Calculated work function and maximum atomic spin moment of single layers

The table below lists the work function and maximum atomic spin moment of 13 single layers. All values were calculated with PBEsol in Quantum ESPRESSO.

| crystal | work function (eV) | max. spin moment of an atom (μB) |
|---|---|---|
| VSbTe4 | 4.965 | 1.16 |
| FeCl2 | 5.289 | 3.45 |
| FeCuO4 | 7.826 | 1.99 |
| MnAsS3 | 5.137 | 2.08 |
| FeCuCl4 | 6.080 | 3.65 |
| Fe2TeSe | 4.433 | 1.97 |
| FeRuTeC | 4.206 | 1.22 |
| VSnSe2S2 | 5.557 | 0.44 |
| NiPd5Br2 | 5.032 | 1.18 |
| Cd2FeO6 | 7.815 | 2.12 |
| IrRuCl6 | 5.801 | 0.56 |
| MgCuCl4 | 6.465 | 0.53 |
| FeRhO4 | 7.046 | 1.85 |

Among the crystals in the table, FeCuO4 has the largest work function (7.826 eV) and FeRuTeC has the smallest work function (4.206 eV). We find no clear connection between the maximum atomic spin moment and the work function for these crystals. The mean work function is 7.562 eV for the 3 crystals that contain oxygen and 5.296 eV for all other entries.